For 9 films that contain indium I computed the surface energy and mean nearest-neighbour distance with PET-OMat-S. The calculations were carried out in UPET, and the table summarizes the results.

```
crystal,crystal structure,film,surface energy (J/m²),mean nearest-neighbour distance (Å)
Ga3InC3(11-20),P-6m2,8.6 Å,1.2,1.9923
MgTiIn2N4(11-20),P-6m2,3.5 Å,1.3,1.9933
AlIn4P5(11-20),R3m,4.1 Å,0.5,2.4570
GaInSbP(11-20),R3m,8.5 Å,0.5,2.4917
In2S3(0001),R-3c,8.8 Å,0.0,2.6065
In2Ni3Bi2(001),C2/m,10.5 Å,0.5,2.6145
InAs(110),zinc blende,10.7 Å,0.5,2.6667
In2SbAs(100),Pmn2_1,6.8 Å,0.4,2.7228
Ga2InBi3(100),I-4m2,7.0 Å,0.3,2.8345
```

Of the crystals in the table, Ga2InBi3(100) has the largest mean nearest-neighbour distance, 2.8345 Å, and Ga3InC3(11-20) has the smallest, 1.9923 Å. As a rule, though not without exception, a crystal with a larger mean nearest-neighbour distance has a lower surface energy here. An exception is InAs(110): its mean nearest-neighbour distance of 2.6667 Å is larger than that of In2S3(0001) (2.6065 Å), but its surface energy is higher, 0.5 J/m² compared with 0.0 J/m².